**Calculated work function and mean nearest-neighbour distance of films with (001) faces that contain antimony**

I calculated the work function and mean nearest-neighbour distance of 8 films with (001) faces that contain antimony with PBEsol in VASP and list the results in the table below.

<table>
<tr><th>crystal</th><th>crystal structure</th><th>film</th><th>work function (eV)</th><th>mean nearest-neighbour distance (Å)</th></tr>
<tr><td>SbO2(001)</td><td>C2/c</td><td>3.9 Å</td><td>6.12</td><td>1.9430</td></tr>
<tr><td>Ni2Au2SnSb(001)</td><td>–</td><td>12 Å, Sb at the surface</td><td>4.71</td><td>2.6474</td></tr>
<tr><td>PdSbSe(001)</td><td>P2_13</td><td>12.6 Å</td><td>4.78</td><td>2.5782</td></tr>
<tr><td>BiSb(001)</td><td>P2/m</td><td>19.2 Å</td><td>4.22</td><td>2.9487</td></tr>
<tr><td>RuSbTe(001)</td><td>P2_1/c</td><td>12.1 Å</td><td>4.73</td><td>2.5541</td></tr>
<tr><td>TaSb2(001)</td><td>C2/m</td><td>14.3 Å</td><td>4.75</td><td>2.8189</td></tr>
<tr><td>LuYSb2(001)</td><td>–</td><td>12 Å, Lu at the surface</td><td>4.30</td><td>2.9950</td></tr>
<tr><td>YScSb2(001)</td><td>–</td><td>12 Å, Sc at the surface</td><td>4.49</td><td>2.9495</td></tr>
</table>

The mean nearest-neighbour distance ranges from 1.9430 Å for SbO2(001) to 2.9950 Å for LuYSb2(001). In general, the mean nearest-neighbour distance is smaller where the work function is larger, although the trend is not strict. An exception is found for PdSbSe(001) and RuSbTe(001): the work function of PdSbSe(001) is larger (4.78 eV against 4.73 eV), yet its mean nearest-neighbour distance is larger (2.5782 Å against 2.5541 Å).